We look at 7 crystals of space group P4/nmm that contain gold in this table. The columns hold the elastic constant C12, elastic constant C33 and lattice parameter a. Every value was calculated with UPET using PET-OMat-S.

| crystal | C12 (GPa) | C33 (GPa) | a (Å) |
|---|---|---|---|
| CuAuAs | 83.83 | 170 | 4.12 |
| ThAl2Au2 | 72.46 | 167 | 4.41 |
| CuAuSb | 61.07 | 151 | 4.26 |
| MnAuAs | 145.14 | 120 | 3.78 |
| Ag2AuPdSn2 | 79.75 | 106 | 4.07 |
| LaAuSb2 | 38.80 | 77 | 4.49 |
| NaAuSe | 37.83 | 56 | 4.22 |

In this set, LaAuSb2 has the largest lattice parameter a: 4.49 Å. MnAuAs lies at the other end, with 3.78 Å. Now compare elastic constant C12 and lattice parameter a. Crystals with a higher elastic constant C12 mostly have a smaller lattice parameter a. This is a tendency, not a strict rule. The trend does not hold for every pair. Compare ThAl2Au2 with NaAuSe. The elastic constant C12 of ThAl2Au2 is 72.46 GPa, that of NaAuSe is 37.83 GPa. But the lattice parameter a of ThAl2Au2 is larger, at 4.41 Å against 4.22 Å.